Notes on fluorine vacancies in crystals that contain fluorine: outward shift of the neighbours and maximum shift of a host atom

Below you find the outward shift of the neighbours and maximum shift of a host atom for 7 fluorine vacancies in crystals that contain fluorine. The numbers are calculated values. We used PET-MAD-S 1.6 in UPET.

```
crystal    crystal structure                       defect  mean outward shift of neighbours (Å)  max. shift of a host atom (Å)
Rb2AgPdF6             I4/mmm  F vacancy, cell of 29 atoms                                 -0.20                          0.280
Ag2F               CdI2 type  F vacancy, cell of 26 atoms                                 -0.04                          0.053
Cu2NF                  P-4m2  F vacancy, cell of 31 atoms                                 -0.20                          0.225
LuYSe2F2                R-3m  F vacancy, cell of 23 atoms                                 -0.24                          0.603
TaTeF2                P4/mmm  F vacancy, cell of 31 atoms                                 -0.80                          0.799
Cd2NF                   R-3m  F vacancy, cell of 27 atoms                                  0.00                          0.188
RbAgF3      cubic perovskite  F vacancy, cell of 34 atoms                                 -0.18                          0.284
```

The maximum shift of a host atom spans a range from 0.053 Å for the F vacancy in Ag2F to 0.799 Å for the F vacancy in TaTeF2. In most cases a larger outward shift of the neighbours goes with a smaller maximum shift of a host atom. The tendency does not always hold. For the F vacancy in RbAgF3 the outward shift of the neighbours is -0.18 Å, for the F vacancy in Cu2NF it is -0.20 Å. The maximum shift of a host atom of the F vacancy in RbAgF3 is 0.284 Å, which is larger than the 0.225 Å of the F vacancy in Cu2NF. The mean maximum shift of a host atom is 0.206 Å for the 3 crystals that contain silver. It is 0.454 Å for all the others.